### Crystals that contain indium compared by Debye temperature and bulk modulus

For 12 crystals that contain indium, Debye temperature and bulk modulus were computed using LDA in VASP 6.6.1, and the results are collected below.

```
crystal              elastic Debye temperature (K)  bulk modulus (GPa)
In3As2P (I-4m2)                                259               63.27
InAlN2 (Pmn2_1)                                550              172.38
LiInTeO (Pmm2)                                 191               40.14
YScIn2N4 (P2/m)                                550              196.13
Ga2InN3 (P3m1)                                 509              175.97
AlGaIn2Sb4 (Pmm2)                              230               51.00
Al3InO6 (R3)                                   768              228.25
LiIn2Ir (Heusler)                              265              127.70
GaIn2P3 (Imm2)                                 337               76.34
AlGaIn2SbAs3 (Pmm2)                            273               62.20
InAg3 (Cu3Au type)                             218              120.39
GaInO3 (R3c)                                   510              192.69
```

The bulk modulus mostly follows the Debye temperature: the higher the one, the higher the other, with some exceptions. Compare AlGaIn2SbAs3 with InAg3. The Debye temperature of AlGaIn2SbAs3 is 273 K, that of InAg3 218 K, and yet the bulk modulus of AlGaIn2SbAs3 (62.20 GPa) is lower than that of InAg3 (120.39 GPa). The bulk modulus ranges from 40.14 GPa for LiInTeO to 228.25 GPa for Al3InO6. Splitting the table, the 3 crystals that contain nitrogen give a mean bulk modulus of 181.49 GPa, and the remaining ones 106.89 GPa.

Some of these crystals exist only on paper. Calculations like these cannot say which ones can be made.